**Values of static permittivity, elastic constant C44, electronic permittivity and bulk modulus across crystals of space group I-4**

We report the calculated static permittivity, elastic constant C44, electronic permittivity and bulk modulus of 11 crystals of space group I-4. All values come from PBEsol runs in the unnamed plane-wave code.

<table>
<tr><th>crystal</th><th>static relative permittivity</th><th>C44 (GPa)</th><th>electronic relative permittivity</th><th>bulk modulus (GPa)</th></tr>
<tr><td>GaPO4</td><td>4.7</td><td>19.66</td><td>2.5</td><td>24.8</td></tr>
<tr><td>Li2GaInS4</td><td>8.0</td><td>28.73</td><td>5.1</td><td>42.9</td></tr>
<tr><td>Li2BeSnS4</td><td>8.0</td><td>33.58</td><td>5.3</td><td>46.3</td></tr>
<tr><td>Li2CuPS4</td><td>8.3</td><td>30.45</td><td>5.9</td><td>48.3</td></tr>
<tr><td>MgGa2Se4</td><td>9.8</td><td>29.74</td><td>6.9</td><td>35.6</td></tr>
<tr><td>MgGa2GeN4</td><td>9.9</td><td>134.65</td><td>5.7</td><td>173.6</td></tr>
<tr><td>Al4GaP5</td><td>10.9</td><td>60.69</td><td>8.7</td><td>86.5</td></tr>
<tr><td>Si4SnC5</td><td>11.4</td><td>207.11</td><td>7.8</td><td>202.6</td></tr>
<tr><td>MgZnSiGeP4</td><td>12.5</td><td>52.77</td><td>10.4</td><td>79.3</td></tr>
<tr><td>HfSi4C5</td><td>13.8</td><td>132.80</td><td>9.6</td><td>202.4</td></tr>
<tr><td>Ca2SiGeN4</td><td>15.2</td><td>96.29</td><td>5.4</td><td>131.1</td></tr>
</table>

Among these crystals, the bulk modulus of Si4SnC5 is highest, at 202.6 GPa. That of GaPO4 is lowest, at 24.8 GPa. Crystals with a higher elastic constant C44 tend to have a higher bulk modulus as well. The trend does not hold for Li2BeSnS4 and Li2CuPS4. Although the elastic constant C44 of Li2BeSnS4 is higher (33.58 GPa versus 30.45 GPa), its bulk modulus, 46.3 GPa, is lower than that of Li2CuPS4, 48.3 GPa. For the 4 crystals that contain silicon, the bulk modulus averages 153.8 GPa, compared with 65.4 GPa for the rest.